Computed volume per atom, formation energy and band gap for crystals that contain antimony

The table below lists the volume per atom, formation energy and band gap of 15 crystals that contain antimony, calculated with LAK in VASP 6.6.1. It remains open, from calculations like these, whether each crystal can be made. Some of them exist only on paper.

```
crystal     structure  volume per atom (Å³)  formation energy (eV/atom)  band gap (eV)
AlGa4Sb4As         Cm                 29.30                       −0.30          0.461
B3SbO6             C2                 11.12                       −2.35          4.500
Al4SbAs3        P-43m                 25.25                       −0.46          1.423
GaBSbP           P3m1                 20.04                       −0.11          1.098
AlInSbP          P3m1                 28.61                       −0.38          0.590
NaSbO3            R-3                 12.90                       −1.93          3.699
AlSb2As3        I-4m2                 30.14                        0.08          0.000
PdSb         P6_3/mmc                 26.66                       −0.14          0.000
WSb2             Pa-3                 25.94                        0.95          0.000
InBSbP           P3m1                 22.82                        0.03          0.711
Ca2BiSbO6        C2/m                 14.20                       −2.31          3.059
K3SbS4          I-43m                 28.95                       −1.13          2.840
Sr2AgSbO6        I4/m                 13.80                       −2.02          0.923
Ta5NbSb2        P-4m2                 19.06                       −0.16          0.000
K2Ca2SbAs        P4mm                 36.45                       −0.90          2.024
```

Values of the formation energy extend from 0.95 eV/atom in the case of WSb2 to −2.35 eV/atom in the case of B3SbO6. As a rule, though with some exceptions, the band gap is smaller for crystals whose formation energy is higher. Against this tendency, the band gap of GaBSbP is larger than that of AlGa4Sb4As, 1.098 eV as opposed to 0.461 eV, even though GaBSbP has the higher formation energy of the two (−0.11 eV/atom as opposed to −0.30 eV/atom). Separating the 4 crystals that contain oxygen from the rest gives mean formation energy values of −2.15 eV/atom and −0.23 eV/atom respectively.